For 6 crystals with the zinc-blende structure, the minimum direct gap, effective electron mass and effective hole mass were calculated with LDA in Elk 10.4.9 and collected in the table below. All crystal structures came from an earlier relaxation with PBEsol. Unlike the other columns, the mean atomic mass came directly from the formula of each crystal.

```
crystal  mean atomic mass (u)  minimum direct gap (eV)  electron mass (mₑ)  hole mass (mₑ)
CdS                      72.2                      0.9               0.098            0.25
SiC                      20.0                      4.5               0.294            0.49
BAs                      42.9                      3.3               0.294            0.23
GeC                      42.3                      3.5               0.326            0.34
AlAs                     51.0                      1.8               0.313            0.22
GaP                      50.3                      1.7               0.313            0.20
```

In most pairs of crystals, the one with the higher mean atomic mass had the smaller minimum direct gap. AlAs and GaP did not fit this. The mean atomic mass of AlAs was higher (51.0 u against 50.3 u), but its minimum direct gap, 1.8 eV, was larger than the 1.7 eV of GaP. The minimum direct gap was largest for SiC and smallest for CdS, with values of 4.5 eV and 0.9 eV.